**Crystals of space group P4/mmm: density and Fermi velocity**

This table lists the density and Fermi velocity of 6 crystals of space group P4/mmm. We calculate all values with r2SCAN+D3(BJ) in VASP 6.6.1.

```
crystal  density (g/cm³)  mean Fermi velocity (×10⁵ m/s)
LiCdH2              4.39                            9.13
TeSe3               6.20                           12.84
GaInTe2             6.67                            7.99
GaAuO2              9.49                            1.95
GaInSe2             6.30                            8.39
AlAuO2              8.56                            1.89
```

GaAuO2 has the highest density in the table, at 9.49 g/cm³, and LiCdH2 has the lowest, at 4.39 g/cm³. The Fermi velocity and the density tend to move in opposite directions: a higher Fermi velocity usually comes with a lower density. The tendency does not hold for TeSe3 and LiCdH2. Although TeSe3 has a higher Fermi velocity (12.84 ×10⁵ m/s, against 9.13 ×10⁵ m/s for LiCdH2), its density of 6.20 g/cm³ is higher than the 4.39 g/cm³ of LiCdH2.